Computed net spin moment per atom and density of states near the Fermi level for selected crystals that contain cobalt

The values in the table were not taken from experiment but calculated with vdW-DF-cx in SIESTA: they gave the net spin moment per atom and density of states near the Fermi level of 11 crystals that contain cobalt. The calculations started from structures that had been relaxed with PBEsol. The column for mean atomic mass did not come from the calculations. It was worked out from the formula.

\begin{tabular}{lrrrr}
\hline
crystal & structure & net moment per atom (μB) & DOS within 0.2 eV of the Fermi level (states/eV per atom) & mean atomic mass (u) \\
\hline
Fe2Co2Ni & I4mm & 1.82 & 1.266 & 58 \\
Co4Ni & Immm & 1.39 & 1.102 & 59 \\
CoCu & C2/m & 0.76 & 0.957 & 61 \\
FeCoNiPd & Pmm2 & 1.34 & 1.035 & 70 \\
CoNiRu & Pmm2 & 0.58 & 1.305 & 73 \\
CoRh & WC type & 1.08 & 1.358 & 81 \\
CoRh & R-3m & 0.99 & 1.601 & 81 \\
CoRh & C2/m & 0.80 & 1.672 & 81 \\
CoIr & R-3m & 0.66 & 1.385 & 126 \\
CoIr & P-3m1 & 0.79 & 1.040 & 126 \\
CoIrW & Imma & 0.30 & 1.366 & 145 \\
\hline
\end{tabular}

The net spin moment per atom was largest for Fe2Co2Ni and smallest for CoIrW, with values of 1.82 μB and 0.30 μB. As a rule, though not without exceptions, the crystals with the higher mean atomic mass were those with the smaller net spin moment per atom. For CoRh (WC type) compared with CoCu, the tendency was reversed. The mean atomic mass was 81 u against 61 u, while the net spin moment per atom was 1.08 μB against 0.76 μB, so CoRh (WC type) had the higher mean atomic mass and still the larger net spin moment per atom. Likewise, CoIr (P-3m1) did not follow the pattern. Its mean atomic mass was 126 u, higher than the 73 u of CoNiRu, while its net spin moment per atom was 0.79 μB and thus larger than the 0.58 μB found for CoNiRu.